Formation energy and density for a set of crystals of two elements: calculated values

The table below lists the formation energy and density of 13 crystals of two elements, calculated with MACE-MPA-0 in MACE.

\begin{tabular}{lrr}
\hline
crystal & formation energy (eV/atom) & density (g/cm³) \\
\hline
CoIr (P3m1) & 0.07 & 15.983 \\
TiW (P2\_1/m) & -0.02 & 11.887 \\
GaRu (CsCl type) & -0.30 & 10.113 \\
Co2Rh (Immm) & 0.06 & 9.929 \\
MnFe3 (Pmma) & 0.05 & 8.099 \\
PdAs2 (C2/c) & -0.28 & 6.952 \\
TiZn (CsCl type) & -0.19 & 6.080 \\
Al2Ni (C2/c) & -0.37 & 4.691 \\
AlAs (Pa-3) & -0.34 & 3.878 \\
Si9Pb (I-4m2) & 0.13 & 3.445 \\
Li3Ag (P6\_3/mmc) & -0.16 & 3.084 \\
BP (zinc blende) & -0.41 & 2.988 \\
Si7C (Pm) & 0.16 & 2.470 \\
\hline
\end{tabular}

The density and the formation energy do not appear to be related in any systematic way here. At the two ends of the range in density are Si7C, with 2.470 g/cm³, and CoIr, with 15.983 g/cm³. GaRu and Co2Rh differ little in density, with 10.113 g/cm³ and 9.929 g/cm³ respectively, but considerably in formation energy, with -0.30 eV/atom and 0.06 eV/atom.